Here we compare 9 point defects in crystals that contain cobalt. We calculate their change in volume per atom and distance to the site's neighbours with CHGNet 0.3.0, using the chgnet package.

\begin{tabular}{lrrrr}
\hline
crystal & crystal structure & defect & change in volume (\%) & mean distance to neighbours (Å) \\
\hline
Fe9Co7 & Pm-3m & 5.56\% Mn & -0.3 & 2.4564 \\
Co3Ir & Cmmm & 4.17\% Zn & 0.7 & 2.6083 \\
ScCo2 & cubic Laves & 25\% Zr & 0.2 & 2.8795 \\
AlCo & CsCl type & 6.25\% Ni & 0.1 & 2.4871 \\
Co5Ir5Ru2 & P3m1 & 16.7\% Pt & 0.4 & 2.6509 \\
Co3NiSi8 & Pm-3m & 6.25\% As & 1.2 & 2.3912 \\
CoIrRu2 & P3m1 & 16.7\% Au & 2.8 & 2.8476 \\
Mg2CoO4 & spinel & Pd-doped, cell of 28 atoms & 2.5 & 1.9792 \\
Co & hcp & 2.78\% Ti & 0.1 & 2.5261 \\
\hline
\end{tabular}

Of all entries, CoIrRu2 with 16.7% Au shows the largest change in volume per atom (2.8 %), while Fe9Co7 with 5.56% Mn shows the smallest change in volume per atom (-0.3 %). The distance to the site's neighbours does not follow the change in volume per atom in any clear way across these crystals.